For 19 point defects in crystals that contain tin the calculated maximum shift of a host atom and gap between filled and empty levels are given below. The calculations used r2SCAN+rVV10 and were run in the unnamed plane-wave code.

```
crystal        crystal structure                                                       defect  max. shift of a host atom (Å)  gap between filled and empty levels (eV)
Ge2SnO6                       C2                            Ge interstitial, cell of 37 atoms                          1.496                                     2.189
ZrSnS4                      P2/m                                 Zr vacancy, cell of 23 atoms                          0.880                                     0.000
TiSnS4                     P-3m1                                 Ti vacancy, cell of 23 atoms                          0.803                                     1.261
HfPtSn2S8                   P3m1             Sn-on-S antisite (site 7 of 8), cell of 36 atoms                          0.718                                     0.136
Ge2Sn2Se3S                    Pm                   Se vacancy (site 3 of 6), cell of 31 atoms                          0.579                                     0.274
Ge2SnSb6Te9S3                 Cm                            Sn interstitial, cell of 43 atoms                          0.530                                     0.000
SnC                       P6_3mc             Sn-on-C antisite (site 1 of 3), cell of 48 atoms                          0.526                                     0.000
SnS                         Pnma                            Li interstitial, cell of 33 atoms                          0.486                                     0.000
Sn2SeS                    Pmn2_1                                 Se vacancy, cell of 31 atoms                          0.477                                     0.625
ZrHf2Si4SnO16               Immm                    O vacancy (site 2 of 5), cell of 23 atoms                          0.295                                     1.385
CdSn5S6                       Pm            Cd-on-Sn antisite (site 3 of 5), cell of 24 atoms                          0.287                                     0.852
SnPS3                         Pc                    S vacancy (site 3 of 6), cell of 39 atoms                          0.252                                     2.079
MgSn2Pb2Se5                 Imm2         Se vacancy (next to 4 Pb and 2 Sn), cell of 29 atoms                          0.246                                     0.507
SnPb5Te4S2                    Pm             S-on-Te antisite (site 1 of 4), cell of 24 atoms                          0.229                                     0.515
Si4Ge5Sn                   I-4m2                            Si interstitial, cell of 31 atoms                          0.161                                     0.000
SiGe2Sn                    P-4m2                          Sn-on-Ge antisite, cell of 32 atoms                          0.136                                     0.217
GeSnTeSe                      Pm  Ge-on-Sn antisite (next to 2 Se and 1 Te), cell of 32 atoms                          0.114                                     0.630
Si9GeSn2                    P31m                            Ge interstitial, cell of 37 atoms                          0.098                                     0.000
Hf2SnSe3S3                  P3m1             Se-on-S antisite (site 1 of 3), cell of 63 atoms                          0.032                                     0.503
```

Across these crystals, the maximum shift of a host atom does not follow the gap between filled and empty levels in any obvious way. Taking the 4 crystals that contain silicon separately, their mean maximum shift of a host atom comes to 0.172 Å, while the others average 0.510 Å.